### Crystals of two elements: Fermi velocity and maximum atomic spin moment

Using VASP at the PBEsol level, we obtain the Fermi velocity and maximum atomic spin moment for 8 crystals of two elements. The table below summarizes them. A relaxation with PBE precedes these calculations and fixes the crystal structures.

| crystal | structure | mean Fermi velocity (×10⁵ m/s) | max. spin moment of an atom (μB) |
|---|---|---|---|
| Ti3Ag | Cu3Au type | 1.65 | 0.1 |
| CrNi3 | R-3m | 2.37 | 0.4 |
| Ni3Sn | R-3m | 1.77 | 0.6 |
| CeY | R-3m | 1.65 | 0.7 |
| CoRu | C2/m | 3.07 | 1.0 |
| CoAg | R-3m | 3.20 | 1.8 |
| Fe3Si | Fm-3m | 2.63 | 2.5 |
| MnTe | NiAs type | 2.89 | 3.9 |

For the maximum atomic spin moment, MnTe marks the upper end of the table at 3.9 μB, and Ti3Ag marks the lower end at 0.1 μB. Crystals with a higher Fermi velocity mostly have a larger maximum atomic spin moment as well. Compare CrNi3 with CeY. The Fermi velocity of CrNi3 is higher (2.37 ×10⁵ m/s against 1.65 ×10⁵ m/s), while its maximum atomic spin moment is smaller (0.4 μB against 0.7 μB). The tendency fails again for CoRu and Fe3Si. CoRu has the higher Fermi velocity, 3.07 ×10⁵ m/s against 2.63 ×10⁵ m/s, while its maximum atomic spin moment of 1.0 μB remains smaller than the 2.5 μB we find for Fe3Si.